## Calculated density of states near the Fermi level and volume per atom of crystals that contain niobium

The following table gives calculated values of density of states near the Fermi level and volume per atom for 8 crystals that contain niobium. The calculations were carried out in the unnamed code at the r2SCAN+SOC level.

```json
[
  {"crystal": "Ta2Nb2CN (P3m1)", "DOS within 0.2 eV of the Fermi level (states/eV per atom)": 0.38, "volume per atom (Å³)": 13.720},
  {"crystal": "TaNbN2 (Pmm2)", "DOS within 0.2 eV of the Fermi level (states/eV per atom)": 0.03, "volume per atom (Å³)": 10.813},
  {"crystal": "NbSiC (P4/nmm)", "DOS within 0.2 eV of the Fermi level (states/eV per atom)": 0.44, "volume per atom (Å³)": 11.897},
  {"crystal": "Nb3VN4 (Pmm2)", "DOS within 0.2 eV of the Fermi level (states/eV per atom)": 0.23, "volume per atom (Å³)": 10.156},
  {"crystal": "NbAl6W (P4/mmm)", "DOS within 0.2 eV of the Fermi level (states/eV per atom)": 0.39, "volume per atom (Å³)": 15.309},
  {"crystal": "NbPt (NiAs type)", "DOS within 0.2 eV of the Fermi level (states/eV per atom)": 0.89, "volume per atom (Å³)": 18.934},
  {"crystal": "Ta2NbCN2 (Pm)", "DOS within 0.2 eV of the Fermi level (states/eV per atom)": 0.22, "volume per atom (Å³)": 11.662},
  {"crystal": "Nb3W (Fm-3m)", "DOS within 0.2 eV of the Fermi level (states/eV per atom)": 1.08, "volume per atom (Å³)": 17.344}
]
```

At the upper end of the density of states near the Fermi level values stands Nb3W with 1.08 states/eV per atom, and at the lower end stands TaNbN2 with 0.03 states/eV per atom. A general tendency emerges from the data, in that a higher density of states near the Fermi level is usually found in crystals with a larger volume per atom. One pair that departs from this trend is Ta2Nb2CN and NbSiC. Although the volume per atom of Ta2Nb2CN is larger (13.720 Å³ compared with 11.897 Å³), its density of states near the Fermi level of 0.38 states/eV per atom is lower than the 0.44 states/eV per atom found for NbSiC.